**Comparing Fermi velocity and maximum atomic spin moment in crystals that contain europium**

The table below collects the Fermi velocity and maximum atomic spin moment for 10 crystals that contain europium, computed with PBE in VASP.

| crystal | mean Fermi velocity (×10⁵ m/s) | max. spin moment of an atom (μB) |
|---|---|---|
| EuGeN2 (P3m1) | 0.9 | 6.369 |
| EuCuO2 (R-3m) | 1.0 | 6.114 |
| SrEuO2 (P4/mmm) | 1.1 | 6.570 |
| SrEuTeSe (R3m) | 1.3 | 6.614 |
| EuMnO2 (R-3m) | 1.3 | 6.465 |
| Eu2AlHg (Heusler) | 2.1 | 6.548 |
| EuMg (CsCl type) | 2.3 | 6.607 |
| CaEu (WC type) | 2.3 | 6.713 |
| Eu2CdHg (Heusler) | 2.4 | 6.591 |
| Eu2HgBi (Heusler) | 3.1 | 6.690 |

Nothing in the table has a maximum atomic spin moment above that of CaEu, 6.713 μB, or below that of EuCuO2, 6.114 μB. There's a trend here: go to a higher Fermi velocity and the maximum atomic spin moment tends to be larger too.

Not every pair fits. With 2.4 ×10⁵ m/s, Eu2CdHg has a higher Fermi velocity than SrEuTeSe (1.3 ×10⁵ m/s), and still its maximum atomic spin moment of 6.591 μB is smaller than that of SrEuTeSe, 6.614 μB. On average, the 3 crystals that contain oxygen come to a maximum atomic spin moment of 6.383 μB, while the remaining crystals average 6.590 μB.